In this section I turn to 6 crystals that contain copper. Their volume per atom, density and extinction coefficient at 589 nm, as listed below, come from calculations with optPBE-vdW that I carried out in VASP 6.6.1.

| crystal | structure | volume per atom (Å³) | density (g/cm³) | extinction coefficient at 589 nm |
|---|---|---|---|---|
| InCuSe2 | P-4m2 | 25.9 | 5.39 | 1.03 |
| CuInS2 | P-4m2 | 22.2 | 4.53 | 0.82 |
| ZnCuAgSiSe4 | I-4 | 23.8 | 5.07 | 0.67 |
| In4Cu4Se5S3 | Imm2 | 24.4 | 5.11 | 0.95 |
| MgCuAgSiSe4 | I-4 | 24.5 | 4.58 | 0.63 |
| CuAgHgSiSe4 | I-4 | 25.4 | 5.86 | 0.86 |

The highest extinction coefficient at 589 nm in the table belongs to InCuSe2 and the lowest to MgCuAgSiSe4. There is a tendency, though not a strict one, for the extinction coefficient at 589 nm to increase with the density. A counterexample: ZnCuAgSiSe4 (density 5.07 g/cm³, extinction coefficient at 589 nm 0.67) and CuInS2 (density 4.53 g/cm³, extinction coefficient at 589 nm 0.82). The density of ZnCuAgSiSe4 is higher, yet its extinction coefficient at 589 nm is lower.